# Calculated mean nearest-neighbour distance, density and band gap for crystals that contain molybdenum

For this exercise we calculated the mean nearest-neighbour distance, density and band gap of 8 crystals that contain molybdenum with LDA+U, using VASP 6.6.1, and collected the results in the table. The mean atomic mass is included for comparison. It is taken from the formula and does not depend on the calculations.

```json
[
  {"crystal": "HfCdMoO6 (P312)", "mean nearest-neighbour distance (Å)": 1.972, "density (g/cm³)": 7.3, "mean atomic mass (u)": 53.65, "band gap (eV)": 2.33},
  {"crystal": "CdMoSnO6 (P312)", "mean nearest-neighbour distance (Å)": 1.978, "density (g/cm³)": 6.3, "mean atomic mass (u)": 47.01, "band gap (eV)": 1.99},
  {"crystal": "MoO2 (P4_2/mnm)", "mean nearest-neighbour distance (Å)": 1.979, "density (g/cm³)": 6.2, "mean atomic mass (u)": 42.65, "band gap (eV)": 0.00},
  {"crystal": "MoSO (P4/nmm)", "mean nearest-neighbour distance (Å)": 2.238, "density (g/cm³)": 5.9, "mean atomic mass (u)": 48.00, "band gap (eV)": 0.00},
  {"crystal": "W2MoO9 (Cmmm)", "mean nearest-neighbour distance (Å)": 1.890, "density (g/cm³)": 5.7, "mean atomic mass (u)": 50.64, "band gap (eV)": 0.38},
  {"crystal": "CdMoSiO6 (P312)", "mean nearest-neighbour distance (Å)": 1.851, "density (g/cm³)": 5.6, "mean atomic mass (u)": 36.94, "band gap (eV)": 2.05},
  {"crystal": "WMo2O9 (Cmmm)", "mean nearest-neighbour distance (Å)": 1.886, "density (g/cm³)": 4.9, "mean atomic mass (u)": 43.31, "band gap (eV)": 0.31},
  {"crystal": "MoO3 (P6/mmm)", "mean nearest-neighbour distance (Å)": 1.884, "density (g/cm³)": 4.1, "mean atomic mass (u)": 35.99, "band gap (eV)": 0.28}
]
```

Crystals with a larger mean nearest-neighbour distance mostly have a higher density as well, although this is a tendency rather than a strict rule. MoSO and HfCdMoO6 go against this. The mean nearest-neighbour distance is larger for MoSO (2.238 Å) than for HfCdMoO6 (1.972 Å), whereas the density of MoSO, 5.9 g/cm³, is lower than that of HfCdMoO6, 7.3 g/cm³. Although W2MoO9 and MoO3 agree closely in mean nearest-neighbour distance (1.890 Å and 1.884 Å), the density of W2MoO9 is 5.7 g/cm³ and that of MoO3 is 4.1 g/cm³. No crystal in the table exceeds MoSO in mean nearest-neighbour distance (2.238 Å), and none falls below CdMoSiO6 (1.851 Å).